Band gap and effective electron mass of crystals of space group P3m1

The band gap and effective electron mass given here for 7 crystals of space group P3m1 were obtained by calculation, using LDA as implemented in ABINIT. Before these calculations, all structures were relaxed with a different method, PBE. The mean atomic mass in the table is not a result of the calculations. It follows directly from the chemical formula.

| crystal | band gap (eV) | electron mass (mₑ) | mean atomic mass (u) |
|---|---|---|---|
| AlGa2AsP2 | 1.1 | 0.089 | 51 |
| YGaN2 | 0.8 | 0.134 | 47 |
| YScGaN3 | 0.8 | 0.365 | 41 |
| YScInN3 | 1.1 | 0.469 | 48 |
| LiYSO | 2.0 | 0.807 | 36 |
| LiYSeO | 1.3 | 0.823 | 48 |
| BaSr2Ti3O9 | 2.2 | 0.922 | 40 |

LiYSO and LiYSeO have nearly the same effective electron mass (0.807 mₑ and 0.823 mₑ), but clearly different values of the band gap: 2.0 eV and 1.3 eV. Looking at the effective electron mass and the band gap side by side, the two tend to rise together. YScGaN3 and AlGa2AsP2 go against this tendency. The effective electron mass of YScGaN3 (0.365 mₑ) is larger than that of AlGa2AsP2 (0.089 mₑ), yet its band gap (0.8 eV) is smaller than the band gap of AlGa2AsP2 (1.1 eV). Calculations of this kind do not show whether all of these crystals can be made, and some of them exist only on paper.